**Calculated bulk modulus, volume per atom and Debye temperature for crystals that contain selenium**

Below are the bulk modulus, volume per atom and Debye temperature for 9 crystals that contain selenium. All values were calculated with Stillinger-Weber using LAMMPS 22 Jul 2025.

```
crystal              bulk modulus (GPa)  volume per atom (Å³)  elastic Debye temperature (K)
Cd6Te3Se2S (Pm)                      48                30.164                            223
ZnCd4Se5 (Cm)                        56                26.628                            259
Cd4TeSeS2 (P1)                       54                27.642                            263
CdHg2Se3 (Cmc2_1)                    52                27.997                            191
Zn2CdSe2S (P1)                       69                23.360                            296
Cd4Te2SeS (Pm)                       48                29.928                            226
Cd5TeSe3S (Pm)                       52                28.261                            248
Zn12Te10SeS (P1)                     63                27.076                            234
Zn2Cd2Te2SeS (Pmm2)                  61                27.193                            247
```

On the whole, the volume per atom is smaller where the bulk modulus is higher. Zn12Te10SeS goes against this tendency. Its bulk modulus is higher than that of ZnCd4Se5 (63 GPa against 56 GPa), yet its volume per atom, 27.076 Å³, is larger than the 26.628 Å³ of ZnCd4Se5. Averaged over the 4 crystals that contain zinc, the volume per atom is 26.064 Å³, compared with 28.798 Å³ for the rest.